For this exercise we calculated the minimum direct gap and ionisation energy of 14 sheets that contain tungsten with HSE06@PBE, using GPAW, and collected the results in the table. The structures used here were not relaxed with the same method: they had been relaxed with PBE+D3(BJ) beforehand.

<table>
<tr><th>crystal</th><th>form</th><th>minimum direct gap (eV)</th><th>ionisation energy (eV)</th></tr>
<tr><td>WMoSe4</td><td>5 layers</td><td>1.6</td><td>5.0</td></tr>
<tr><td>WMoTe4</td><td>single layer</td><td>1.7</td><td>4.9</td></tr>
<tr><td>Au2WS4</td><td>3 layers</td><td>1.8</td><td>5.5</td></tr>
<tr><td>WTeSe</td><td>4 layers</td><td>2.0</td><td>4.2</td></tr>
<tr><td>WMoS4</td><td>4 layers</td><td>2.1</td><td>5.4</td></tr>
<tr><td>WMo2Se4S2</td><td>single layer</td><td>2.2</td><td>5.5</td></tr>
<tr><td>WMo2Se2S4</td><td>single layer</td><td>2.3</td><td>5.7</td></tr>
<tr><td>WSe2</td><td>parallel, Se over Se</td><td>2.3</td><td>5.3</td></tr>
<tr><td>WMo3S8</td><td>single layer</td><td>2.4</td><td>6.0</td></tr>
<tr><td>WS2</td><td>turned 180°, S over W</td><td>2.4</td><td>5.5</td></tr>
<tr><td>W2MoS6</td><td>single layer</td><td>2.4</td><td>6.0</td></tr>
<tr><td>WMoO4</td><td>single layer</td><td>2.5</td><td>6.9</td></tr>
<tr><td>WO2</td><td>single layer</td><td>2.7</td><td>6.8</td></tr>
<tr><td>ZnWO4</td><td>single layer</td><td>5.5</td><td>9.0</td></tr>
</table>

In most cases, the crystal with the higher ionisation energy also has the larger minimum direct gap. Compare Au2WS4 with WSe2. Although Au2WS4 has the higher ionisation energy of the two (5.5 eV against 5.3 eV), its minimum direct gap of 1.8 eV is smaller than the 2.3 eV of WSe2. Averaged over the 3 crystals that contain oxygen, the ionisation energy is 7.6 eV. For the remaining crystals the average is 5.4 eV.